# Films with (010) faces that contain bromine: minimum direct gap and electron affinity

I ran r2SCAN calculations in VASP 6.6.1 on 7 films with (010) faces that contain bromine, and the table below collects their minimum direct gap and electron affinity. The geometries come from an earlier relaxation with PBEsol.

```
crystal	crystal structure	film	minimum direct gap (eV)	electron affinity (eV)
Li4BrCl3(010)	C2/m	7.3 Å	5.7	1.256
Zr3Si3Br2N6F4(010)	–	7 Å, Br at the surface	3.3	2.857
InBr(010)	Cmcm	6.0 Å	2.7	2.462
In2IBr(010)	Amm2	11.6 Å	1.8	3.519
Si2Ge2Br(010)	–	13 Å, H-capped, Br at the surface	0.8	4.910
Sr2Ca2H7Br(010)	–	14 Å, Br at the surface	3.8	2.498
CsPbBr3(010)	Pnma	9.1 Å	3.6	2.520
```

Li4BrCl3(010) has the largest minimum direct gap here (5.7 eV), while Si2Ge2Br(010) has the smallest (0.8 eV). Crystals with a larger electron affinity mostly have a smaller minimum direct gap, though not in every case. Compare CsPbBr3(010) with InBr(010): CsPbBr3(010) has the larger electron affinity (2.520 eV versus 2.462 eV), but a minimum direct gap (3.6 eV) that is larger than that of InBr(010) (2.7 eV).